### Maximum atomic spin moments in crystals that contain iron

The values in the following table are the maximum atomic spin moments of 9 crystals that contain iron. I obtained them from PBEsol calculations carried out in VASP. Before these calculations I relaxed the crystal structures with a different method, PBE. The column of mean atomic mass needs no calculation, since the formula fixes it.

```
crystal     structure  max. spin moment of an atom (μB)  mean atomic mass (u)
K2FeCuBr6      P4/mmm                             3.579                 67.70
VFeO3             R32                             3.494                 30.96
MnFeAs          P-62m                             3.023                 61.90
FeNi             C2/m                             2.599                 57.27
Fe7Sn4          P-6m2                             2.511                 78.70
K2FeCuH6       P4/mmm                             2.073                 20.36
Cr4FeCoB4        P4/m                             1.548                 36.60
CaFe2S4      I4_1/amd                             1.349                 40.00
CsRbFe4As4       Cmmm                             0.904                 74.14
```

In this table the maximum atomic spin moment and the mean atomic mass show no clear relation. I find the largest maximum atomic spin moment for K2FeCuBr6 and the smallest for CsRbFe4As4, at 3.579 μB and 0.904 μB respectively.